Calculated data: mean nearest-neighbour distances of 18 crystals of space group P4/mmm. Method: PBEsol. Program: VASP 6.6.1. Mean atomic mass does not depend on the calculations. The formula fixes it.

| crystal | mean nearest-neighbour distance (Å) | mean atomic mass (u) |
|---|---|---|
| Ti2NbAl12Mo | 2.6877 | 38 |
| BaSr2Ti3O9 | 2.1139 | 40 |
| ScVCd2O6 | 2.0326 | 42 |
| Al2CoMo | 2.5059 | 52 |
| Y2GaInN4 | 2.2570 | 52 |
| Re2WO9 | 1.8849 | 58 |
| Ti4Co4NiRu | 2.4999 | 59 |
| HfRuSn2O6 | 2.1437 | 61 |
| Ba3Fe2TeO5 | 2.3129 | 66 |
| CoRuBi2O6 | 2.0748 | 67 |
| Co2Ag | 2.5090 | 75 |
| Co2Ni5Pt | 2.4614 | 76 |
| Mn2GaAu | 2.6682 | 94 |
| MnZn2Au | 2.6376 | 96 |
| HfTiZnPd | 2.7447 | 100 |
| La6ZnInC2 | 2.7776 | 104 |
| TaAl | 2.8033 | 104 |
| Ag2IBr | 2.8950 | 106 |

The mean nearest-neighbour distance of Ag2IBr is 2.8950 Å, the largest here. The mean nearest-neighbour distance of Re2WO9 is 1.8849 Å, the smallest here. The mean atomic mass follows the mean nearest-neighbour distance in most cases. A larger mean nearest-neighbour distance tends to mean a higher mean atomic mass.

Ti2NbAl12Mo goes against this: its mean nearest-neighbour distance is larger than that of CoRuBi2O6 (2.6877 Å against 2.0748 Å), yet its mean atomic mass is lower (38 u against 67 u). The mean nearest-neighbour distance is almost equal for Ti2NbAl12Mo (2.6877 Å) and Mn2GaAu (2.6682 Å). The mean atomic mass is not: 38 u against 94 u.